# Calculated degrees of spin polarisation near the Fermi level for crystals of space group P-3m1

For 6 crystals of space group P-3m1 we calculated the degrees of spin polarisation near the Fermi level with LAK in VASP, and the results are gathered in the table below. Before these calculations, all structures were relaxed with PBE. While the other values are calculated, the mean atomic mass is read off from the composition given by the formula.

```
crystal     mean atomic mass (u)  degree of spin polarisation (%)
FeNi3Si2                   48.02                             43.8
CoCu                       61.24                             34.5
Cs2MnAuCl6                 73.04                             99.3
CoPd                       82.68                             66.2
CoAg                       83.40                             53.6
CrAuTe2                   126.04                             34.8
```

The degree of spin polarisation near the Fermi level ranges from 34.5 % for CoCu up to 99.3 % for Cs2MnAuCl6. We could not find any clear connection between the degree of spin polarisation near the Fermi level and the mean atomic mass in these crystals. A similar degree of spin polarisation near the Fermi level does not guarantee a similar mean atomic mass, as CoCu and CrAuTe2 show. Their degree of spin polarisation near the Fermi level values are 34.5 % and 34.8 %, but their mean atomic mass values are 61.24 u and 126.04 u.